# Computed volume per atom and density of states near the Fermi level of crystals that contain carbon

Below you will find volume per atom and density of states near the Fermi level of 7 crystals that contain carbon. The numbers come from LDA calculations run in GPAW.

| crystal | volume per atom (Å³) | DOS within 0.2 eV of the Fermi level (states/eV per atom) |
|---|---|---|
| CrC (rock salt) | 7.989 | 1.01 |
| VMoSiC (P3m1) | 11.460 | 0.75 |
| WC (P6_3mc) | 11.551 | 0.44 |
| W2C (P-31m) | 12.081 | 0.54 |
| Al2HgC2 (P-3m1) | 12.616 | 0.11 |
| YC2 (I4/mmm) | 13.075 | 0.25 |
| Si7C (P-43m) | 16.913 | 0.06 |

In most cases a higher density of states near the Fermi level goes along with a smaller volume per atom. The trend breaks for W2C and WC. With 0.54 states/eV per atom against 0.44 states/eV per atom, the density of states near the Fermi level of W2C is higher, while its volume per atom of 12.081 Å³ is larger than the 11.551 Å³ of WC.